## Band gap, ionisation energy and electron affinity for a set of films with (110) faces

Shown below are 8 films with (110) faces with their band gap, ionisation energy and electron affinity. All values were calculated with revPBE using SIESTA 5.4.2. The crystal structures had been relaxed with PBEsol before these calculations.

| crystal | crystal structure | film | band gap (eV) | ionisation energy (eV) | electron affinity (eV) |
|---|---|---|---|---|---|
| Lu2Si2O7(110) | C2/m | 15.8 Å | 4.42 | 6.34 | 1.9 |
| HfSiO4(110) | I4_1/amd | 4.7 Å | 4.17 | 7.60 | 3.4 |
| GaP(110) | zinc blende | 3.8 Å | 1.92 | 5.42 | 3.5 |
| InAs(110) | zinc blende | 4.3 Å | 1.69 | 4.94 | 3.2 |
| Sc4InN5(110) | C2/m | 12.1 Å | 0.97 | 3.41 | 2.4 |
| InSb(110) | zinc blende | 11.5 Å | 0.75 | 4.32 | 3.6 |
| ScN(110) | – | 10 Å, Sc at the surface | 0.43 | 2.81 | 2.4 |
| ScInN2(110) | P4/mmm | 9.1 Å | 0.22 | 3.56 | 3.3 |

The largest band gap in the table belongs to Lu2Si2O7(110) (4.42 eV), the smallest to ScInN2(110) (0.22 eV). The band gap generally follows the ionisation energy. A higher ionisation energy usually comes with a larger band gap, though not in every case.

HfSiO4(110) and Lu2Si2O7(110) go against this tendency. The ionisation energy of HfSiO4(110) is higher (7.60 eV against 6.34 eV), while its band gap is smaller: 4.17 eV against 4.42 eV. The 3 crystals that contain scandium have a mean band gap of 0.54 eV, compared with 2.59 eV for the others.